The table lists 6 crystals of space group P3m1 that contain carbon with their lattice parameters a, calculated with LDA in VASP. The column of mean atomic mass was obtained from the formula alone.

```
crystal,mean atomic mass (u),a (Å)
VSiC2,25.76,3.09
Si3GeC2,30.15,3.06
Ga2CO,41.86,3.27
In2CO,64.41,3.63
ZrHfCN,73.93,3.17
Tl2CO,109.19,3.74
```

The lattice parameter a of Tl2CO, 3.74 Å, is the largest lattice parameter a in the table. At the other end stands Si3GeC2 with 3.06 Å. As a rule, the lattice parameter a rises with the mean atomic mass in this table. An exception is Si3GeC2: its mean atomic mass is higher than that of VSiC2 (30.15 u against 25.76 u), yet its lattice parameter a is smaller (3.06 Å against 3.09 Å). Split by whether they contain oxygen, the crystals give mean lattice parameters a of 3.55 Å (3 crystals) and 3.11 Å (the rest). The lattice parameter a rises step by step along Ga2CO 3.27 Å, In2CO 3.63 Å, Tl2CO 3.74 Å, where only one element changes, down its group.